### Crystals with the wurtzite structure that contain nitrogen: lattice parameter c, bulk modulus and longitudinal speed of sound

Each row is one of 6 crystals with the wurtzite structure that contain nitrogen. The columns give lattice parameter c, bulk modulus and longitudinal speed of sound. Every value was calculated with MACE-MPA-0, using MACE.

```json
[
  {"crystal": "BN", "c (Å)": 4.1849, "bulk modulus (GPa)": 401.2, "longitudinal speed of sound (km/s)": 15.286},
  {"crystal": "AlN", "c (Å)": 5.0263, "bulk modulus (GPa)": 175.6, "longitudinal speed of sound (km/s)": 10.001},
  {"crystal": "GaN", "c (Å)": 5.2505, "bulk modulus (GPa)": 155.2, "longitudinal speed of sound (km/s)": 6.994},
  {"crystal": "InN", "c (Å)": 5.7879, "bulk modulus (GPa)": 112.7, "longitudinal speed of sound (km/s)": 5.247},
  {"crystal": "AcN", "c (Å)": 6.3693, "bulk modulus (GPa)": 56.6, "longitudinal speed of sound (km/s)": 3.038},
  {"crystal": "PaN", "c (Å)": 6.3854, "bulk modulus (GPa)": 105.1, "longitudinal speed of sound (km/s)": 3.710}
]
```

The highest bulk modulus belongs to BN, at 401.2 GPa. The lowest belongs to AcN, at 56.6 GPa. No pair of crystals breaks the match between the order by bulk modulus and the order by longitudinal speed of sound. Along BN 401.2 GPa, AlN 175.6 GPa, GaN 155.2 GPa, InN 112.7 GPa, one element moves down a group. The bulk modulus goes down without a break.